# Screening crystals of space group P3m1 by transverse speed of sound, elastic constant C11, bulk modulus and density of states near the Fermi level

Here we give the transverse speed of sound, elastic constant C11, bulk modulus and density of states near the Fermi level for 12 crystals of space group P3m1. These are calculated values, obtained with PBEsol in the unnamed code.

| crystal | transverse speed of sound (km/s) | C11 (GPa) | bulk modulus (GPa) | DOS within 0.2 eV of the Fermi level (states/eV per atom) |
|---|---|---|---|---|
| Nb4MoCN4 | 5.05 | 596.00 | 335 | 0.23 |
| Ti3TaAl2N2 | 4.36 | 330.33 | 179 | 0.44 |
| ZrHfNb2N4 | 4.18 | 544.26 | 302 | 0.31 |
| Hf2TaC2N | 3.74 | 529.40 | 283 | 0.27 |
| Al6Cu3Ir | 3.65 | 231.15 | 128 | 0.18 |
| TiTa3Al2C2 | 3.61 | 355.85 | 191 | 0.34 |
| TiNb2SiC4 | 3.11 | 287.59 | 188 | 0.43 |
| TiTa3N2 | 3.07 | 443.39 | 264 | 0.41 |
| Cu3AgPt2 | 2.26 | 344.85 | 196 | 0.36 |
| GaIn2Sb3 | 2.01 | 78.22 | 45 | 0.04 |
| ZrWSi | 1.95 | 206.83 | 157 | 0.54 |
| Ge3Pb2C | 1.84 | 92.46 | 56 | 0.20 |

Nb4MoCN4 has the highest bulk modulus in the set, at 335 GPa, while the lowest bulk modulus belongs to GaIn2Sb3, at 45 GPa. Sorting the table by bulk modulus shows the elastic constant C11 mostly increasing along with it. TiNb2SiC4 goes against the trend when set beside Ti3TaAl2N2. Its bulk modulus is higher, 188 GPa against 179 GPa, while its elastic constant C11 is lower, 287.59 GPa against 330.33 GPa. Averaged over the 5 crystals that contain nitrogen, the bulk modulus is 273 GPa. For the remaining crystals the mean is 137 GPa.